For 11 crystals of space group P-4m2, we report the band gaps as obtained from calculations with AM05, run in SIESTA. Structural relaxation was done in a separate, earlier step with PBE, and the values here were computed on the resulting structures. The mean atomic mass is included for reference and comes from the formula, not from the calculations.

```
crystal   mean atomic mass (u)  band gap (eV)
NbAlO4                   30.65           2.07
Ni2PCl                   45.95           0.00
Nb4Pd3P8                 62.58           0.00
ScNbO4                   33.64           1.78
Al3Sb2As                 66.56           0.80
YInAs2N4                 51.20           0.00
ZrHfO4                   55.62           4.15
LaNbO4                   49.30           1.28
Zr3HfO8                  48.35           3.98
LuNbO4                   55.31           1.29
Ti4Ni3P8                 41.02           0.00
```

The mean atomic masses do not follow the band gaps in any clear way across this set.